Each row of the table corresponds to one of 10 crystals of space group I4_1/amd and gives its net spin moment per atom and formation energy. The values were calculated with PBE using Quantum ESPRESSO.

```json
[
  {"crystal": "LiCoF4", "net moment per atom (μB)": 0.7, "formation energy (eV/atom)": -2.103},
  {"crystal": "LiCrF4", "net moment per atom (μB)": 0.5, "formation energy (eV/atom)": -2.572},
  {"crystal": "VO2", "net moment per atom (μB)": 0.3, "formation energy (eV/atom)": -2.327},
  {"crystal": "LiNiO2", "net moment per atom (μB)": 0.0, "formation energy (eV/atom)": -1.282},
  {"crystal": "LiFeF4", "net moment per atom (μB)": 0.8, "formation energy (eV/atom)": -2.379},
  {"crystal": "CdNi2O4", "net moment per atom (μB)": 0.3, "formation energy (eV/atom)": -0.824},
  {"crystal": "LiMnF4", "net moment per atom (μB)": 0.7, "formation energy (eV/atom)": -2.581},
  {"crystal": "FeB", "net moment per atom (μB)": 0.7, "formation energy (eV/atom)": -0.370},
  {"crystal": "V2ZnO4", "net moment per atom (μB)": 0.0, "formation energy (eV/atom)": -2.042},
  {"crystal": "MnO2", "net moment per atom (μB)": 1.0, "formation energy (eV/atom)": -1.610}
]
```

No clear trend connects the net spin moment per atom with the formation energy here. The 4 crystals that contain fluorine have a mean formation energy of −2.409 eV/atom, compared with −1.409 eV/atom for the rest. The formation energy ranges from −2.581 eV/atom for LiMnF4 up to −0.370 eV/atom for FeB.